Crystals of space group Pmmm compared by density of states near the Fermi level and volume per atom

These 10 crystals of space group Pmmm are listed with their density of states near the Fermi level and volume per atom, which we calculated with PBE in SIESTA.

| crystal | DOS within 0.2 eV of the Fermi level (states/eV per atom) | volume per atom (Å³) |
|---|---|---|
| Zn4AuPd2Pt | 0.28 | 14.8 |
| Ta2AlCo | 0.86 | 15.4 |
| Hf2TiTaSi4 | 0.55 | 16.5 |
| Ti2TaAl3 | 0.66 | 16.5 |
| Co2Ni4PdPt | 1.51 | 12.2 |
| NiS3 | 0.53 | 14.7 |
| Hf2TiVSi4 | 0.59 | 15.9 |
| Sr2Tl2PN | 0.47 | 29.4 |
| Hf2TiNbSi4 | 0.54 | 16.6 |
| Zn4Cu2AuPt | 0.27 | 14.2 |

Sorting by density of states near the Fermi level does not put the volume per atom in any recognisable order. The volumes come from PBE, which usually puts them slightly above measured values. As a result, densities are slightly too low.